## Work function and density of states near the Fermi level of films that contain tungsten

Using WC in Quantum ESPRESSO 7.5, we obtained the work function and density of states near the Fermi level of 10 films that contain tungsten. The table shows them. The crystal structures were relaxed with PBE beforehand.

```
crystal	crystal structure	film	work function (eV)	DOS within 0.2 eV of the Fermi level (states/eV per atom)
Ta3W2N5(10-10)	–	8 Å, W at the surface	4.60	0.7
WO2(001)	P4_2/mnm	6.8 Å	4.10	0.2
Al4W(110)	I4/m	13.9 Å	4.03	0.6
WMo(110)	–	9 Å, W at the surface	4.93	0.7
WMo6(100)	C2/m	9.0 Å	4.07	0.8
WSi3C4(11-20)	P3m1	7.8 Å	4.85	0.3
WN(11-20)	WC type	11.5 Å	4.55	0.5
WMoSi4(010)	Cmmm	15.8 Å	4.49	0.3
WMo2(001)	Fmmm	20.2 Å	4.61	0.7
W2MoSi6(010)	Immm	7.9 Å	4.51	0.5
```

Here, knowing the density of states near the Fermi level says little about the work function. For work function, WMo(110) stands at the top with 4.93 eV. Al4W(110) stands at the bottom with 4.03 eV.